Below are the density, mean nearest-neighbour distance and density of states near the Fermi level of 9 crystals with the bcc structure. All values come from r2SCAN+SOC calculations run in the unnamed plane-wave code.

| crystal | density (g/cm³) | mean nearest-neighbour distance (Å) | DOS within 0.2 eV of the Fermi level (states/eV per atom) |
|---|---|---|---|
| Ti | 4.6 | 2.816 | 2.2 |
| W | 19.2 | 2.745 | 0.4 |
| Ra | 5.2 | 4.546 | 1.1 |
| Ta | 16.7 | 2.862 | 1.3 |
| Zr | 6.6 | 3.101 | 1.8 |
| Nb | 8.6 | 2.860 | 1.4 |
| K | 0.9 | 4.628 | 0.7 |
| Cs | 1.8 | 5.426 | 1.2 |
| Na | 1.0 | 3.658 | 0.4 |

For mean nearest-neighbour distance, the range runs from 2.745 Å for W up to 5.426 Å for Cs. Looking across the table, density tends to fall as mean nearest-neighbour distance rises, although the trend is not strict. Against this trend, Ta has a larger mean nearest-neighbour distance than Ti (2.862 Å and 2.816 Å), but its density of 16.7 g/cm³ is higher than the 4.6 g/cm³ of Ti.